Notes on density, mean nearest-neighbour distance and density of states near the Fermi level of crystals of three elements

I used Quantum ESPRESSO with PBE to calculate the density, mean nearest-neighbour distance and density of states near the Fermi level of the 10 crystals of three elements in this table. The mean atomic mass needs no calculation beyond the formula itself.

| crystal | structure | density (g/cm³) | mean atomic mass (u) | mean nearest-neighbour distance (Å) | DOS within 0.2 eV of the Fermi level (states/eV per atom) |
|---|---|---|---|---|---|
| VCo3N | Pm-3m | 7.61 | 48.35 | 2.0304 | 1.083 |
| Zr3VB4 | Pm | 6.11 | 45.98 | 2.1303 | 0.612 |
| WBrN | Cmmm | 9.22 | 92.58 | 2.2108 | 0.666 |
| ZrTiC2 | P4/mmm | 5.77 | 40.78 | 2.2662 | 0.157 |
| MnCrS2 | Imm2 | 4.55 | 42.76 | 2.4674 | 0.559 |
| Zr2AlC | P6_3/mmc | 5.28 | 55.36 | 2.4867 | 0.330 |
| TaNb3P4 | Cmmm | 7.45 | 72.95 | 2.5300 | 0.737 |
| ZrTiSi4 | Amm2 | 4.47 | 41.91 | 2.5438 | 0.237 |
| ScAgSe2 | P4/mmm | 5.99 | 77.69 | 2.7563 | 0.338 |
| SrMg2Si2 | P-3m1 | 2.44 | 38.48 | 2.8224 | 0.950 |

The density ranges from 2.44 g/cm³ for SrMg2Si2 to 9.22 g/cm³ for WBrN. As a rule in this table, a higher mean atomic mass goes together with a higher density.

I note ScAgSe2 against VCo3N as an exception: the mean atomic mass is 77.69 u vs. 48.35 u, so the mean atomic mass of ScAgSe2 is higher, while its density, 5.99 g/cm³, is lower than the 7.61 g/cm³ I get for VCo3N. I checked why ScAgSe2 falls behind VCo3N in density when its atoms are heavier. The volume per atom is 21.5 Å³ for ScAgSe2 and 10.5 Å³ for VCo3N, and density is mass over volume per atom, so the extra room settles it.